## Maximum gap near the Fermi level and distance to the site's neighbours of point defects in crystals that contain selenium

This table lists the maximum gap near the Fermi level and distance to the site's neighbours of 9 point defects in crystals that contain selenium, which I calculated with LDA in the unnamed code.

| crystal | crystal structure | defect | max. gap near the Fermi level (eV) | mean distance to neighbours (Å) |
|---|---|---|---|---|
| In4SeS5 | C2 | Ge-doped, cell of 40 atoms | 0.334 | 2.5442 |
| AlGaCu2Se4 | I-4 | Sb-doped, cell of 32 atoms | 0.366 | 2.5116 |
| ZnCdSe2 | P3m1 | S-doped, cell of 36 atoms | 0.610 | 2.3977 |
| W2Se3S | P3m1 | Te-doped, cell of 24 atoms | 0.691 | 2.6871 |
| MoSe2 | P6_3/mmc | Te-doped, cell of 24 atoms | 0.701 | 2.6753 |
| Al2GaInTeSe3 | – | Sn-doped, sheet, cell of 32 atoms | 1.290 | 2.6771 |
| WSe2 | – | 6.25% Nb, sheet | 1.639 | 2.5472 |
| Mo3Se2S4 | – | Te-doped, sheet, cell of 27 atoms | 1.733 | 2.6810 |
| Mg2SeS | C2/m | Br-doped, −2.4% biaxial strain in the (11-20) plane, cell of 36 atoms | 1.734 | 2.7688 |

Most crystals with a larger maximum gap near the Fermi level also come out with a larger distance to the site's neighbours. Against this tendency, the distance to the site's neighbours of WSe2 with 6.25% Nb (2.5472 Å) is smaller than that of Te-doped W2Se3S (2.6871 Å), although WSe2 with 6.25% Nb has a larger maximum gap near the Fermi level (1.639 eV against 0.691 eV).